Calculations with r2SCAN in VASP 6.6.1 yield the lattice parameter a and density of 15 crystals of space group P3m1 that contain carbon, which the table collects. These calculations leave open whether all the crystals can be made, and a number of them exist only on paper.

| crystal | a (Å) | density (g/cm³) |
|---|---|---|
| Ta2Mo4CN5 | 2.89 | 11.042 |
| NbW2Mo3C6 | 2.93 | 10.720 |
| Si7GeC8 | 3.10 | 3.604 |
| VSiC2 | 3.11 | 3.945 |
| Si7SnC8 | 3.14 | 3.882 |
| ZrNb3Al2C2 | 3.15 | 6.139 |
| Si7PbC8 | 3.15 | 4.633 |
| Hf2VCN2 | 3.17 | 11.397 |
| HfTaC | 3.18 | 13.808 |
| Hf3Ta3Al2C4 | 3.20 | 11.512 |
| ZrNb3Si2C6 | 3.31 | 5.193 |
| NbGeSnC | 3.38 | 6.621 |
| HfSnPbC | 3.45 | 9.854 |
| Ge5C | 3.78 | 5.402 |
| Sn7C | 4.38 | 5.756 |

No crystal here exceeds Sn7C in lattice parameter a, and none falls below Ta2Mo4CN5. No tendency connects the lattice parameter a with the density among these crystals. Among the crystals, 4 contain tin. Their lattice parameters a average 3.59 Å, those of the others 3.18 Å. Along Si7GeC8 3.10 Å, Si7SnC8 3.14 Å, Si7PbC8 3.15 Å, where a single element moves down its group, the lattice parameter a grows at every step.